## Formation energy and mean nearest-neighbour distance across a set of crystals of space group Pnma

The table below lists the calculated formation energy and mean nearest-neighbour distance of 9 crystals of space group Pnma, obtained with PW91 in SIESTA.

```
crystal	formation energy (eV/atom)	mean nearest-neighbour distance (Å)
MgH2	-0.191	1.9939
CuSbS2	-0.262	2.3747
PtSi	-0.630	2.4533
BaH2	-0.673	2.6684
CaH2	-0.693	2.2845
SrH2	-0.699	2.4775
YPt	-1.300	2.8849
LiMnPO4	-2.217	1.7287
LaScO3	-3.759	2.1677
```

Within this table, the formation energy and the mean nearest-neighbour distance show no clear relation to each other.